This table collects distance to the site's neighbours and change in volume per atom for 10 carbon-doped crystals, each calculated with MACE-MPA-0 in MACE 0.3.16.

| crystal | crystal structure | defect | mean distance to neighbours (Å) | change in volume (%) |
|---|---|---|---|---|
| Hf3InN4 | Pm-3m | C-doped, cell of 32 atoms | 2.234 | 0.33 |
| AlAs | zinc blende | C-doped, cell of 32 atoms | 2.003 | −3.00 |
| Sc4AlN5 | I4/m | C-doped, cell of 30 atoms | 2.243 | 1.11 |
| LuTiN2 | P4/mmm | C-doped, cell of 32 atoms | 2.233 | 0.63 |
| HfO2 | P4_2/mnm | C-doped, cell of 24 atoms | 2.130 | 1.01 |
| Al4SbAs3 | R3m | C-doped, cell of 32 atoms | 2.019 | −3.17 |
| ZrHfN | Cmmm | C-doped, cell of 24 atoms | 2.285 | 0.58 |
| GaCuSe2 | I-42d | C-doped, cell of 32 atoms | 2.106 | −3.41 |
| CrAlB3 | Cm | C-doped, cell of 30 atoms | 1.743 | −0.64 |
| Sc5InN6 | Cmmm | C-doped, cell of 24 atoms | 2.293 | 1.20 |

As a rule, the entries with a larger distance to the site's neighbours are also those with a larger change in volume per atom. Compare C-doped GaCuSe2 with C-doped CrAlB3. C-doped GaCuSe2 has the larger distance to the site's neighbours, 2.106 Å against 1.743 Å, and still its change in volume per atom of −3.41 % is smaller than the −0.64 % of C-doped CrAlB3.